Table of minimum direct gap, electron affinity and ionisation energy for films that contain silicon

Below you find the minimum direct gap, electron affinity and ionisation energy of 9 films that contain silicon. None of these values were measured. They were calculated with PBEsol+D3(BJ) in GPAW. Before these calculations, the structures were relaxed. The method used for that step was PBE.

```
crystal,crystal structure,film,minimum direct gap (eV),electron affinity (eV),ionisation energy (eV)
SiO2(0001),P3_221,7.4 Å,3.556,4.92,8.451
MgSiO3(001),C2/c,5.0 Å,3.156,2.62,5.758
SiC(10-10),P6_3mc,"10.7 Å, H-capped",2.527,2.33,4.860
SiS2(110),I-42d,10.0 Å,2.446,4.33,6.752
SiGeO4(100),Cmmm,9.2 Å,2.134,5.62,7.750
Si2SO3(100),–,"8 Å, S at the surface",1.365,3.77,4.357
SnSiO4(010),Cmmm,9.8 Å,1.246,5.85,7.054
ZnSiN2(11-20),R3m,7.6 Å,1.189,4.41,5.596
SiPbC2(11-20),R3m,3.4 Å,0.656,4.31,4.926
```

The ionisation energy is highest for SiO2(0001). Its value is 8.451 eV. The ionisation energy is lowest for Si2SO3(100). Its value is 4.357 eV. A pattern appears when we sort by ionisation energy. As the ionisation energy becomes higher, the electron affinity mostly becomes larger. Some crystals may break the pattern. Here is one exception. The ionisation energy of SiO2(0001) is 8.451 eV, and that of SnSiO4(010) is 7.054 eV. So SiO2(0001) has the higher ionisation energy. But the electron affinity of SiO2(0001) is smaller: 4.92 eV, compared with 5.85 eV for SnSiO4(010). The same kind of exception appears with MgSiO3(001) and SiPbC2(11-20). With 5.758 eV, MgSiO3(001) has the higher ionisation energy of the two, since SiPbC2(11-20) has 4.926 eV. Its electron affinity, however, is smaller. It is 2.62 eV for MgSiO3(001) and 4.31 eV for SiPbC2(11-20). SiC(10-10) and SiPbC2(11-20) make an instructive pair. The ionisation energy is 4.860 eV for SiC(10-10) and 4.926 eV for SiPbC2(11-20). The electron affinity, however, is 2.33 eV for SiC(10-10) and 4.31 eV for SiPbC2(11-20).